The following table gives calculated values for 6 crystals with the rock-salt structure: the bulk modulus and lattice parameter a, obtained with rev-vdW-DF2 in Quantum ESPRESSO.

| crystal | bulk modulus (GPa) | a (Å) |
|---|---|---|
| CdO | 135.37 | 4.74 |
| GeS | 64.22 | 5.41 |
| PbS | 56.17 | 5.95 |
| InTe | 43.14 | 6.24 |
| PbTe | 41.97 | 6.52 |
| TlI | 16.55 | 6.99 |

The order by lattice parameter a is the exact reverse of the order by bulk modulus for every crystal in the table. The lattice parameter a ranges from 4.74 Å for CdO to 6.99 Å for TlI.